### Summary of change in volume per atom, distance to the site's neighbours and substitution energy in nitrogen-doped crystals that contain oxygen

Using SevenNet 0.13.0 with SevenNet-l3i5, we computed change in volume per atom, distance to the site's neighbours and substitution energy for 15 nitrogen-doped crystals that contain oxygen. The values follow.

| crystal | crystal structure | defect | change in volume (%) | mean distance to neighbours (Å) | substitution energy (eV) |
|---|---|---|---|---|---|
| Zr4Pd2O | Fd-3m | N-doped, cell of 28 atoms | −0.14 | 2.3149 | 1.69 |
| YAuO2 | P6_3/mmc | N-doped, −1.5% biaxial strain in the (0001) plane, cell of 32 atoms | 0.25 | 2.1997 | 4.07 |
| CdSnO3 | R-3 | N-doped, cell of 40 atoms | 0.42 | 2.1530 | 4.31 |
| Ba2ZrHfO6 | P4/mmm | N-doped, cell of 30 atoms | 0.68 | 2.1318 | 5.34 |
| ZrTiPb2O6 | Pmm2 | N-doped, cell of 30 atoms | 0.66 | 2.0985 | 4.53 |
| LiTiO2 | P4/mmm | N-doped, cell of 32 atoms | 0.23 | 2.0402 | 2.90 |
| TiNbIr2O8 | Cmmm | N-doped, cell of 24 atoms | 1.08 | 2.0181 | 2.71 |
| PtIrO4 | Cmmm | N-doped, cell of 24 atoms | 0.09 | 2.0061 | 2.52 |
| IrO2 | Pa-3 | N-doped, cell of 24 atoms | 0.19 | 1.9803 | 2.47 |
| Ba2NaTa3O9 | P-3m1 | N-doped, cell of 30 atoms | 0.16 | 1.9579 | 2.46 |
| Na2Zn2O3 | P4_32_12 | N-doped, cell of 28 atoms | 0.52 | 1.9127 | 4.39 |
| SrCa2Cu3O6 | Cmmm | N-doped, cell of 24 atoms | 0.29 | 1.8970 | 4.08 |
| KLaTi2O6 | P4/mmm | N-doped, cell of 40 atoms | 0.62 | 1.8727 | 4.81 |
| SrCaIr3O8 | R3m | N-doped, cell of 26 atoms | −0.10 | 1.8616 | 2.97 |
| In2PO5 | P-1 | N-doped, cell of 32 atoms | −1.62 | 1.5972 | 3.54 |

Where the change in volume per atom is larger, the substitution energy is usually higher too. One case against the tendency is N-doped TiNbIr2O8 versus N-doped CdSnO3: change in volume per atom 1.08 % against 0.42 %, but substitution energy 2.71 eV against 4.31 eV, so the substitution energy of N-doped TiNbIr2O8 is lower. N-doped IrO2 is another exception: its change in volume per atom is larger than that of N-doped In2PO5 (0.19 % against −1.62 %), yet its substitution energy is lower (2.47 eV against 3.54 eV). The substitution energy spans from 1.69 eV for N-doped Zr4Pd2O to 5.34 eV for N-doped Ba2ZrHfO6. These defects carry no charge, and their energies assume atoms exchanged with the pure elements.